## A look at net spin moment per atom and band gap in films that contain gadolinium

Here 7 films that contain gadolinium are set side by side by their net spin moment per atom and band gap. Every value was computed with HSE06 using VASP 6.6.1. These calculations started from structures already relaxed with PBEsol.

<table>
<tr><th>crystal</th><th>crystal structure</th><th>film</th><th>net moment per atom (μB)</th><th>band gap (eV)</th></tr>
<tr><td>GdCl3(0001)</td><td>P6_3/m</td><td>8.1 Å</td><td>1.750</td><td>6.3</td></tr>
<tr><td>KGdS2(11-20)</td><td>R-3m</td><td>4.0 Å</td><td>1.750</td><td>3.8</td></tr>
<tr><td>La2GdP3(001)</td><td>–</td><td>8 Å, La at the surface</td><td>1.155</td><td>0.0</td></tr>
<tr><td>GdYS2(001)</td><td>–</td><td>11 Å, Gd at the surface</td><td>1.784</td><td>0.0</td></tr>
<tr><td>GdP(001)</td><td>–</td><td>8 Å, Gd at the surface</td><td>3.487</td><td>0.0</td></tr>
<tr><td>GdZr2P3(001)</td><td>–</td><td>8 Å, Zr at the surface</td><td>1.176</td><td>0.0</td></tr>
<tr><td>GdY2P3(001)</td><td>–</td><td>8 Å, Y at the surface</td><td>1.156</td><td>0.0</td></tr>
</table>

At one end of the range stands GdP(001), whose net spin moment per atom of 3.487 μB is the largest here. At the other end is La2GdP3(001), with 1.155 μB. No consistent relation between the net spin moment per atom and the band gap emerges from these values. With a net spin moment per atom of 1.750 μB for GdCl3(0001) and 1.784 μB for GdYS2(001), the two crystals are nearly matched, but their band gap is not, at 6.3 eV and 0.0 eV.